# Minimum direct gap, ionisation energy and electron affinity of films with (10-10) faces

The table lists the minimum direct gap, ionisation energy and electron affinity of 8 films with (10-10) faces. All values were calculated with HSE03 in VASP. Before these calculations, all structures had been relaxed with PBEsol.

\begin{tabular}{lrrrrr}
\hline
crystal & crystal structure & film & minimum direct gap (eV) & ionisation energy (eV) & electron affinity (eV) \\
\hline
SiC(10-10) & P6\_3mc & 8.0 Å, H-capped & 3.53 & 5.5 & 2.0 \\
MgO(10-10) & wurtzite & 8.6 Å & 4.22 & 6.4 & 2.3 \\
AlF3(10-10) & R-3c & 7.1 Å & 8.00 & 11.3 & 3.3 \\
Pb3SeS2(10-10) & P-3m1 & 3.7 Å & 1.17 & 4.6 & 3.4 \\
AlGaCu2O4(10-10) & P-3m1 & 12.6 Å & 2.72 & 5.7 & 3.5 \\
CdTe(10-10) & wurtzite & 7.9 Å & 2.01 & 5.6 & 3.6 \\
AlAs(10-10) & wurtzite & 13.9 Å & 2.16 & 5.7 & 3.7 \\
Al2Ga2In2As3P3(10-10) & – & 7 Å, P at the surface & 1.76 & 5.6 & 3.8 \\
\hline
\end{tabular}

The ionisation energy and the minimum direct gap tend to go together. A higher ionisation energy mostly comes with a larger minimum direct gap. Compare AlAs(10-10) with SiC(10-10). The ionisation energy of AlAs(10-10) is higher, 5.7 eV against 5.5 eV. But the minimum direct gap of AlAs(10-10) is smaller, 2.16 eV against 3.53 eV. The highest ionisation energy in the table is that of AlF3(10-10). The lowest is that of Pb3SeS2(10-10).